Calculated surface energy, mean nearest-neighbour distance, ionisation energy and electron affinity of films with (111) faces

For 9 films with (111) faces we ran r2SCAN calculations in GPAW. The table shows the resulting surface energy, mean nearest-neighbour distance, ionisation energy and electron affinity.

```json
[
  {"crystal": "CdF2(111)", "crystal structure": "fluorite", "film": "9.3 Å", "surface energy (J/m²)": 0.5, "mean nearest-neighbour distance (Å)": 2.33, "ionisation energy (eV)": 8.677, "electron affinity (eV)": 4.75},
  {"crystal": "Rb2SnCl6(111)", "crystal structure": "Fm-3m", "film": "17.5 Å", "surface energy (J/m²)": 0.1, "mean nearest-neighbour distance (Å)": 2.69, "ionisation energy (eV)": 7.213, "electron affinity (eV)": 4.03},
  {"crystal": "Mg2Ge(111)", "crystal structure": "antifluorite", "film": "11.0 Å", "surface energy (J/m²)": 0.7, "mean nearest-neighbour distance (Å)": 2.72, "ionisation energy (eV)": 3.344, "electron affinity (eV)": 2.53},
  {"crystal": "CaCl2(111)", "crystal structure": "fluorite", "film": "3.8 Å", "surface energy (J/m²)": 0.2, "mean nearest-neighbour distance (Å)": 2.94, "ionisation energy (eV)": 7.718, "electron affinity (eV)": 2.02},
  {"crystal": "Ba2Si(111)", "crystal structure": "antifluorite", "film": "18.5 Å", "surface energy (J/m²)": 0.3, "mean nearest-neighbour distance (Å)": 3.47, "ionisation energy (eV)": 1.925, "electron affinity (eV)": 1.58},
  {"crystal": "Na2S(111)", "crystal structure": "antifluorite", "film": "11.3 Å", "surface energy (J/m²)": 0.3, "mean nearest-neighbour distance (Å)": 2.81, "ionisation energy (eV)": 4.178, "electron affinity (eV)": 1.20},
  {"crystal": "K2Te(111)", "crystal structure": "antifluorite", "film": "14.3 Å", "surface energy (J/m²)": 0.2, "mean nearest-neighbour distance (Å)": 3.52, "ionisation energy (eV)": 3.651, "electron affinity (eV)": 1.08},
  {"crystal": "K2S(111)", "crystal structure": "antifluorite", "film": "8.5 Å", "surface energy (J/m²)": 0.2, "mean nearest-neighbour distance (Å)": 3.20, "ionisation energy (eV)": 3.321, "electron affinity (eV)": 0.80},
  {"crystal": "Rb2S(111)", "crystal structure": "antifluorite", "film": "13.6 Å", "surface energy (J/m²)": 0.2, "mean nearest-neighbour distance (Å)": 3.36, "ionisation energy (eV)": 2.989, "electron affinity (eV)": 0.77}
]
```

The ionisation energy ranges from 1.925 eV for Ba2Si(111) up to 8.677 eV for CdF2(111). On the whole, a larger mean nearest-neighbour distance goes with a lower ionisation energy in this table. Expect some exceptions.

An example that breaks the pattern: CaCl2(111) (mean nearest-neighbour distance 2.94 Å, ionisation energy 7.718 eV) and Mg2Ge(111) (mean nearest-neighbour distance 2.72 Å, ionisation energy 3.344 eV). Although the mean nearest-neighbour distance of CaCl2(111) is larger, its ionisation energy is higher. Another exception is K2Te(111): it has a larger mean nearest-neighbour distance than K2S(111) (3.52 Å versus 3.20 Å), but its ionisation energy is higher (3.651 eV versus 3.321 eV). The mean nearest-neighbour distance of Rb2SnCl6(111) (2.69 Å) is very close to that of Mg2Ge(111) (2.72 Å). Their ionisation energy, 7.213 eV and 3.344 eV, is clearly different.